## Change in volume per atom and distance to the site's neighbours of point defects in crystals that contain carbon

Calculations with r2SCAN in GPAW 26.7.0 give the change in volume per atom and distance to the site's neighbours of 12 point defects in crystals that contain carbon, collected in the table below.

```
crystal    crystal structure                                                               defect  change in volume (%)  mean distance to neighbours (Å)
Ti2GaC              P6_3/mmc                                                               25% Pb                   3.5                           3.0622
Si4GeC                  P3m1                                           As-doped, cell of 24 atoms                  -0.2                           2.0207
NbWCN                   Pmma                                                               25% Mo                   0.0                           2.2164
Si3C                   P-4m2  As-doped, +1.2% biaxial strain in the (001) plane, cell of 32 atoms                   0.0                           2.1210
Nb4AlC3             P6_3/mmc                                                               25% Zn                  -0.2                           2.9958
SiC                rock salt                                                             6.25% Al                   0.6                           2.0847
TaSi5C6                 P3m1                                                              16.7% P                  14.0                           2.4130
Zr2SnC              P6_3/mmc                                                               25% Ga                  -1.5                           3.1663
NbMoC2                 P-3m1                                                               25% Ta                   0.0                           2.2607
Zr2AlC              P6_3/mmc                                                                25% B                   1.8                           2.3472
Ca2Y2As2C              P-6m2                                                             12.5% Se                   0.0                           3.0051
VCrSiC                   R3m                                                               25% Ta                   3.0                           2.1487
```

Looking at change in volume per atom alone, TaSi5C6 with 16.7% P leads with 14.0 %, and Zr2SnC with 25% Ga trails with -1.5 %. No clear pattern links distance to the site's neighbours and change in volume per atom among these crystals.